## Calculated mean nearest-neighbour distance and bulk modulus of crystals with the Heusler structure

This table gives mean nearest-neighbour distance and bulk modulus for 11 crystals with the Heusler structure. They were computed in VASP at the PBE level.

| crystal | mean nearest-neighbour distance (Å) | bulk modulus (GPa) |
|---|---|---|
| AlNi2W | 2.5564 | 211.9 |
| LiZn2Ru | 2.6091 | 108.6 |
| MnTlNi2 | 2.6568 | 126.1 |
| LiGa2Pt | 2.6758 | 101.9 |
| NbAlMo2 | 2.7541 | 193.8 |
| LiMg2Zn | 2.8691 | 40.6 |
| Li2AlTl | 2.8723 | 33.2 |
| LiMg2Ga | 2.8895 | 39.9 |
| Sc2CuAg | 2.9077 | 84.6 |
| Li2LuMg | 3.0517 | 30.6 |
| PrMg2Cd | 3.1747 | 36.6 |

The mean nearest-neighbour distance is largest for PrMg2Cd (3.1747 Å) and smallest for AlNi2W (2.5564 Å). Where the bulk modulus is higher, the mean nearest-neighbour distance is mostly smaller. NbAlMo2 departs from this pattern relative to LiZn2Ru. Its bulk modulus is higher, 193.8 GPa against 108.6 GPa, while its mean nearest-neighbour distance is larger, 2.7541 Å against 2.6091 Å. The same holds for Sc2CuAg and Li2AlTl: although the bulk modulus of Sc2CuAg is higher, at 84.6 GPa against 33.2 GPa for Li2AlTl, the mean nearest-neighbour distance of Sc2CuAg is larger, at 2.9077 Å against 2.8723 Å.